**Crystals of space group Cmmm that contain germanium: band gaps**

I calculated the band gaps of 8 crystals of space group Cmmm that contain germanium with r2SCAN, using GPAW, and the table lists the results. Before these calculations I relaxed the crystal structures with a different method, PBEsol. Unlike the other columns, the mean atomic mass comes from the formula and not from any calculation.

| crystal | mean atomic mass (u) | band gap (eV) |
|---|---|---|
| SiGeO4 | 27.5 | 3.8 |
| HfGeO4 | 52.5 | 2.2 |
| ZrGeO4 | 38.0 | 2.0 |
| TiGeO4 | 30.7 | 1.7 |
| GeSnO4 | 42.6 | 1.6 |
| GeTeO4 | 44.0 | 0.7 |
| CaMgHfGe2 | 77.6 | 0.0 |
| Cr3Ge | 57.2 | 0.0 |

Where one crystal has a higher mean atomic mass than another, its band gap is usually smaller. HfGeO4 has a higher mean atomic mass than TiGeO4 (52.5 u against 30.7 u), yet its band gap is larger: 2.2 eV against 1.7 eV.